# Calculated maximum zone-centre phonon frequency without LO shift, elastic constant C12 and lattice parameter a of crystals of the CsCl type

The following table gives calculated values for the maximum zone-centre phonon frequency without LO shift, elastic constant C12 and lattice parameter a of 13 crystals of the CsCl type. The calculations were carried out in UPET with PET-OMAD-S.

```
crystal,"max. phonon at Γ, no LO shift (cm⁻¹)",C12 (GPa),a (Å)
CsCl,90.7,8.64,4.0632
SrTl,90.3,24.80,4.0277
YIn,134.1,53.91,3.7051
MgAg,210.4,60.40,3.2804
ScPt,164.9,121.64,3.2585
HfOs,149.6,137.18,3.2241
ScIr,210.9,136.98,3.1884
WMo,179.8,198.13,3.1415
ZnAu,143.2,127.60,3.1255
ReW,93.2,294.83,3.1184
NbCu,170.5,194.03,3.0906
GaNi,208.8,151.06,2.8755
AlCo,335.5,126.54,2.8221
```

- Among these crystals, the elastic constant C12 is highest for ReW and lowest for CsCl, with values of 294.83 GPa and 8.64 GPa respectively.
- Broadly speaking, the lattice parameter a decreases as the elastic constant C12 increases in this set, so that a higher elastic constant C12 generally means a smaller lattice parameter a.
- The tendency does not hold for every pair. Compare WMo and AlCo: WMo has the higher elastic constant C12 (198.13 GPa against 126.54 GPa), while its lattice parameter a is larger (3.1415 Å against 2.8221 Å).